### Table: longitudinal speed of sound and minimum optical phonon frequency for crystals of space group Pm

All values below come from SevenNet-l3i5 calculations in SevenNet 0.13.0 and give the longitudinal speed of sound and minimum optical phonon frequency of 12 crystals of space group Pm.

| crystal | longitudinal speed of sound (km/s) | min. optical phonon at Γ (cm⁻¹) |
|---|---|---|
| MnCoNi2B4 | 7.6 | 152 |
| Sc2AlGaN4 | 7.5 | 102 |
| V3Al3N8 | 6.9 | 50 |
| CoNi2RuB4 | 6.9 | 116 |
| CoNi2IrSi4 | 5.5 | 110 |
| MgZn2CdO4 | 5.5 | 73 |
| ZrHfSn2O8 | 5.2 | 67 |
| Si5Sn3 | 4.8 | 62 |
| NiPt3Si3Ge | 4.1 | 33 |
| Hf2NiPtSi4 | 4.0 | 85 |
| Cu9Ag3Sn4 | 3.7 | 39 |
| Mg3CdCu2Te6 | 3.2 | 25 |

Of all entries, Mg3CdCu2Te6 shows the lowest longitudinal speed of sound, 3.2 km/s, and MnCoNi2B4 the highest longitudinal speed of sound, 7.6 km/s. Across the table, minimum optical phonon frequencies and longitudinal speeds of sound mostly rise together. Not every pair follows the rule. The minimum optical phonon frequency of Hf2NiPtSi4 is higher than that of V3Al3N8, 85 cm⁻¹ against 50 cm⁻¹, yet its longitudinal speed of sound, 4.0 km/s, is lower than that of V3Al3N8, 6.9 km/s. The 3 crystals that contain cobalt have a mean longitudinal speed of sound of 6.7 km/s, the rest 5.0 km/s.

These calculations do not show whether all of these crystals can be made. Some exist only on paper.